### Density of states near the Fermi level and maximum atomic spin moment across point defects in crystals that contain titanium

This table holds density of states near the Fermi level and maximum atomic spin moment for 12 point defects in crystals that contain titanium, all calculated in CP2K at the PBE level. The crystal structures used here had been relaxed with PBEsol.

| crystal | crystal structure | defect | DOS within 0.4 eV of the Fermi level (states/eV per atom) | max. spin moment of an atom (μB) |
|---|---|---|---|---|
| TiFe | CsCl type | 25% Co | 0.6 | 0.753 |
| TiCoSi | P-62m | 16.7% Ru | 0.7 | 0.132 |
| Zr2HfTi2NbN6 | Amm2 | V-doped, cell of 24 atoms | 0.4 | 1.474 |
| Sr2TiReO6 | Fm-3m | Ca-doped, cell of 40 atoms | 0.3 | 1.030 |
| TiN | rock salt | Mn-doped, cell of 32 atoms | 0.4 | 3.598 |
| TiAl4Mo | C2/m | Cr-doped, cell of 24 atoms | 0.5 | 0.000 |
| HfTi2WO8 | Cmm2 | Hf-on-Ti antisite (site 1 of 2), cell of 24 atoms | 0.4 | 0.860 |
| Ba2TiRuO6 | P4/mmm | Ba vacancy, cell of 29 atoms | 0.4 | 0.000 |
| HfTiCN | P4/mmm | 12.5% V, −1% biaxial strain in the (001) plane | 0.3 | 0.000 |
| Ti2VPt | Heusler | Pt vacancy, cell of 31 atoms | 0.9 | 2.110 |
| TiTaC2 | R-3m | Mn-doped, cell of 28 atoms | 0.3 | 2.418 |
| TiNiBi2Se6 | R3 | Ti-on-Bi antisite (site 2 of 2), cell of 30 atoms | 0.6 | 0.000 |

Sorting by density of states near the Fermi level gives no recognisable pattern in maximum atomic spin moment.